Calculations with PBEsol+D3(BJ) in SIESTA have given us the formation energy and effective electron mass of 17 crystals that contain magnesium, which are set out in the table below.

| crystal | structure | formation energy (eV/atom) | electron mass (mₑ) |
|---|---|---|---|
| Mg3BeHg3Te7 | R3m | −0.31 | 0.07 |
| Mg3Zn3Te5S | P3m1 | −0.55 | 0.14 |
| MgCd3Se2S2 | R3m | −0.76 | 0.12 |
| MgBeSe2 | P6_3mc | −0.83 | 0.20 |
| Mg2ZnCdSe4 | P3m1 | −0.83 | 0.13 |
| MgZnIn4S8 | F-43m | −0.86 | 0.13 |
| Na4Mg2Se3S | Fmm2 | −1.12 | 0.25 |
| Na2MgSeS | I2_12_12_1 | −1.17 | 0.26 |
| Mg4CdTeS4 | R3m | −1.20 | 0.20 |
| Na4Mg2SeS3 | Fmm2 | −1.21 | 0.28 |
| Mg6Cd2SeS7 | Cm | −1.27 | 0.22 |
| MgCdS2O8 | Amm2 | −1.70 | 0.44 |
| Mg2BrCl3 | P-6m2 | −1.73 | 0.35 |
| MgSnO3 | R32 | −2.22 | 0.24 |
| Ba2MgO3 | P-3m1 | −2.66 | 0.52 |
| Mg4ZnO5 | Immm | −2.69 | 0.32 |
| Ca2MgO3 | P-3m1 | −3.16 | 0.64 |

As the effective electron mass becomes larger, the formation energy generally becomes lower, though a few crystals may depart from this pattern. The comparison between Na2MgSeS and Mg6Cd2SeS7 runs the other way. Although the effective electron mass of Na2MgSeS is larger, at 0.26 mₑ against 0.22 mₑ, its formation energy is higher, at −1.17 eV/atom against −1.27 eV/atom. Likewise, Na4Mg2SeS3 does not follow the pattern when set beside MgSnO3. Its effective electron mass is larger (0.28 mₑ compared with 0.24 mₑ), while its formation energy is higher (−1.21 eV/atom compared with −2.22 eV/atom). The effective electron mass ranges from 0.07 mₑ for Mg3BeHg3Te7 up to 0.64 mₑ for Ca2MgO3.